For 15 crystals that contain chlorine I give here the Poisson's ratio and band gap. The values come from my own calculations with PBE, run in CP2K.

| crystal | structure | Poisson's ratio | band gap (eV) |
|---|---|---|---|
| LiCl | rock salt | 0.218 | 6.166 |
| CsCuCl3 | cubic perovskite | 0.282 | 0.000 |
| K2InAgCl6 | Fm-3m | 0.370 | 0.917 |
| CsPbICl2 | P4/mmm | 0.304 | 1.569 |
| K2AlAgCl6 | Fm-3m | 0.350 | 2.208 |
| Na2BrCl | P4/mmm | 0.240 | 4.323 |
| Li2BrCl | P4/mmm | 0.217 | 5.355 |
| GaAuAsCl | I2_12_12_1 | 0.299 | 0.217 |
| CsPbI2Cl | P4/mmm | 0.297 | 1.469 |
| CsGeI2Cl | Pmmm | 0.284 | 1.836 |
| LaSc2S4Cl | P4/mmm | 0.370 | 0.608 |
| Li4BrCl3 | Pm-3m | 0.216 | 5.742 |
| CsCaCl3 | cubic perovskite | 0.255 | 5.285 |
| Li4Br3Cl | Pm-3m | 0.217 | 5.133 |
| Na4BrCl3 | Pm-3m | 0.238 | 4.576 |

Averaged over the 4 crystals that contain lithium, the Poisson's ratio comes to 0.217, against 0.299 for the rest. I see a general tendency for the band gap to be smaller in crystals whose Poisson's ratio is higher. The tendency does not hold for K2AlAgCl6 and CsCuCl3: with 0.350 the Poisson's ratio of K2AlAgCl6 is higher than the 0.282 of CsCuCl3, while the band gap of K2AlAgCl6, 2.208 eV, is larger than that of CsCuCl3, 0.000 eV.